## Density of states near the Fermi level, maximum zone-centre phonon frequency without LO shift and density for a set of crystals that contain gold

For 11 crystals that contain gold, we calculated density of states near the Fermi level, maximum zone-centre phonon frequency without LO shift and density with r2SCAN, using VASP. The results are given in the following table. Note on the table: the mean atomic mass follows from the formula and is not an output of the calculations.

| crystal | structure | mean atomic mass (u) | DOS within 0.2 eV of the Fermi level (states/eV per atom) | max. phonon at Γ, no LO shift (cm⁻¹) | density (g/cm³) |
|---|---|---|---|---|---|
| AuW | CsCl type | 190.4 | 1.188 | 94.56 | 19.1 |
| LaAu2 | P6/mmm | 177.6 | 0.741 | 132.61 | 12.1 |
| NiAuSn | I4/mmm | 124.8 | 0.640 | 198.78 | 12.0 |
| ScAu2 | I4/mmm | 146.3 | 0.340 | 213.47 | 13.2 |
| Hf2Au | I4/mmm | 184.7 | 0.307 | 169.47 | 15.2 |
| GaAu2 | I4/mmm | 154.6 | 0.294 | 127.68 | 15.0 |
| Au3Pb | Fm-3m | 199.5 | 0.265 | 88.12 | 16.2 |
| MnAuSb | half-Heusler | 124.6 | 0.260 | 136.07 | 9.4 |
| AgAu3 | Cu3Au type | 174.7 | 0.260 | 149.70 | 16.6 |
| CdAu | NiAs type | 154.7 | 0.253 | 169.78 | 11.5 |
| AlAuSe2 | P-3m1 | 95.5 | 0.249 | 320.60 | 7.9 |

There is a general tendency for the mean atomic mass to be lower in crystals whose maximum zone-centre phonon frequency without LO shift is higher. Against this trend, Hf2Au has a higher maximum zone-centre phonon frequency without LO shift than GaAu2 (169.47 cm⁻¹ versus 127.68 cm⁻¹), and still the mean atomic mass of Hf2Au is higher: 184.7 u against 154.6 u. The same kind of deviation is seen between CdAu and MnAuSb. The maximum zone-centre phonon frequency without LO shift of CdAu is higher than that of MnAuSb (169.78 cm⁻¹ and 136.07 cm⁻¹), and yet the mean atomic mass of CdAu is higher, at 154.7 u against 124.6 u.